### Results for films with (111) faces: mean nearest-neighbour distance and density of states near the Fermi level

For 15 films with (111) faces, the mean nearest-neighbour distance and density of states near the Fermi level were calculated with r2SCAN using GPAW 26.7.0, and the table gives the results.

| crystal | crystal structure | film | mean nearest-neighbour distance (Å) | DOS within 0.2 eV of the Fermi level (states/eV per atom) |
|---|---|---|---|---|
| CoSi2(111) | fluorite | 9.2 Å | 2.29 | 0.691 |
| V(111) | – | 8 Å, V at the surface | 2.44 | 1.587 |
| Ta2V7(111) | – | 8 Å, Ta at the surface | 2.54 | 1.492 |
| Ga2Au(111) | antifluorite | 7.0 Å | 2.62 | 0.391 |
| CuAg(111) | – | 9 Å, Cu at the surface | 2.67 | 0.297 |
| Rh(111) | fcc | 8.8 Å | 2.67 | 1.587 |
| Al(111) | fcc | 14.0 Å | 2.82 | 0.424 |
| Ag(111) | – | 9 Å, Ag at the surface | 2.86 | 0.296 |
| LuGa3(111) | Cu3Au type | 12.0 Å | 2.87 | 0.321 |
| Ge2Sn(111) | – | 8 Å, Ge at the surface | 2.95 | 0.338 |
| ScTi2(111) | – | 8 Å, Ti at the surface | 3.11 | 1.155 |
| ScZr2(111) | – | 8 Å, Zr at the surface | 3.16 | 2.371 |
| Sn(111) | – | 8 Å, Sn at the surface | 3.20 | 0.613 |
| SnSb2(111) | – | 8 Å, Sb at the surface | 3.34 | 0.553 |
| Ba(111) | fcc | 3.6 Å | 4.58 | 4.638 |

At 4.638 states/eV per atom, the density of states near the Fermi level of Ba(111) is the highest in the set, and at 0.296 states/eV per atom, that of Ag(111) is the lowest. The mean nearest-neighbour distance and the density of states near the Fermi level vary here without an evident connection. The mean nearest-neighbour distance barely differs between ScZr2(111) (3.16 Å) and Sn(111) (3.20 Å), while the density of states near the Fermi level does: 2.371 states/eV per atom against 0.613 states/eV per atom.